We calculate the elastic constant C12, maximum zone-centre phonon frequency without LO shift and minimum optical phonon frequency of 9 crystals that contain zirconium with PET-OMat-S, using UPET 0.3.1, and collect the results in the table below.

```
crystal    structure  C12 (GPa)  max. phonon at Γ, no LO shift (cm⁻¹)  min. optical phonon at Γ (cm⁻¹)
ZrCr3B2       P6/mmm     164.61                                722.48                           155.61
ZrAlN2         P-3m1      98.65                                628.17                           146.38
ZrVSiC           R3m     102.64                                603.54                           160.43
ZrTi4N5         R-3m     156.93                                570.58                           116.92
Zr2TiNbN4     P4/mmm     129.84                                507.93                           102.06
Zr3HfN4       P4/mmm     200.91                                483.55                           115.09
Mg2ZrSnS6         R3      58.64                                333.12                            70.94
CsZrCl3     P6_3/mmc       9.61                                260.07                           -33.20
Zr2Ga6C        Fm-3m      91.60                                237.68                          -211.88
```

The maximum zone-centre phonon frequency without LO shift and the minimum optical phonon frequency tend to move together: where the maximum zone-centre phonon frequency without LO shift is higher, the minimum optical phonon frequency is usually higher too. A case that does not fit is the comparison of ZrCr3B2 (maximum zone-centre phonon frequency without LO shift 722.48 cm⁻¹, minimum optical phonon frequency 155.61 cm⁻¹) with ZrVSiC (maximum zone-centre phonon frequency without LO shift 603.54 cm⁻¹, minimum optical phonon frequency 160.43 cm⁻¹), where the higher maximum zone-centre phonon frequency without LO shift is accompanied by a lower minimum optical phonon frequency. The largest value of the maximum zone-centre phonon frequency without LO shift belongs to ZrCr3B2 (722.48 cm⁻¹) and the smallest to Zr2Ga6C (237.68 cm⁻¹). A negative value in the frequency column marks an imaginary mode. Where such a mode appears, the structure does not remain stable in this form.